## Isotopically pure lattice thermal conductivity at 300 K, density, mean nearest-neighbour distance and electronic permittivity across crystals that contain indium

The values below are calculated with PBEsol in VASP 6.6.1 and cover the isotopically pure lattice thermal conductivity at 300 K, density, mean nearest-neighbour distance and electronic permittivity of 6 crystals that contain indium.

```json
[
  {"crystal": "InGaZnO4", "structure": "Imma", "lattice thermal conductivity at 300 K, single isotopes (W/(m K))": 14.13, "density (g/cm³)": 6.44, "mean nearest-neighbour distance (Å)": 2.022, "electronic relative permittivity": 4.521},
  {"crystal": "ScInO3", "structure": "R32", "lattice thermal conductivity at 300 K, single isotopes (W/(m K))": 9.71, "density (g/cm³)": 5.65, "mean nearest-neighbour distance (Å)": 2.096, "electronic relative permittivity": 4.768},
  {"crystal": "MgIn2S4", "structure": "spinel", "lattice thermal conductivity at 300 K, single isotopes (W/(m K))": 6.14, "density (g/cm³)": 4.08, "mean nearest-neighbour distance (Å)": 2.507, "electronic relative permittivity": 6.301},
  {"crystal": "ScAl2InN4", "structure": "P2/m", "lattice thermal conductivity at 300 K, single isotopes (W/(m K))": 14.15, "density (g/cm³)": 5.55, "mean nearest-neighbour distance (Å)": 2.108, "electronic relative permittivity": 7.635},
  {"crystal": "ScAlIn2N4", "structure": "R3m", "lattice thermal conductivity at 300 K, single isotopes (W/(m K))": 6.50, "density (g/cm³)": 6.65, "mean nearest-neighbour distance (Å)": 2.210, "electronic relative permittivity": 8.664},
  {"crystal": "Sc2Al3InN6", "structure": "P-3m1", "lattice thermal conductivity at 300 K, single isotopes (W/(m K))": 12.83, "density (g/cm³)": 5.13, "mean nearest-neighbour distance (Å)": 2.119, "electronic relative permittivity": 7.794}
]
```

The mean nearest-neighbour distance and the electronic permittivity follow a common tendency, with a larger mean nearest-neighbour distance generally going with a higher electronic permittivity. MgIn2S4 departs from this trend: its mean nearest-neighbour distance is larger than that of Sc2Al3InN6 (2.507 Å against 2.119 Å), yet its electronic permittivity is lower (6.301 against 7.794).

The electronic permittivity separates ScInO3 (4.768) clearly from ScAl2InN4 (7.635), even though their values of mean nearest-neighbour distance are nearly equal at 2.096 Å and 2.108 Å. With 8.664, ScAlIn2N4 tops the table in electronic permittivity, and InGaZnO4 comes last with 4.521.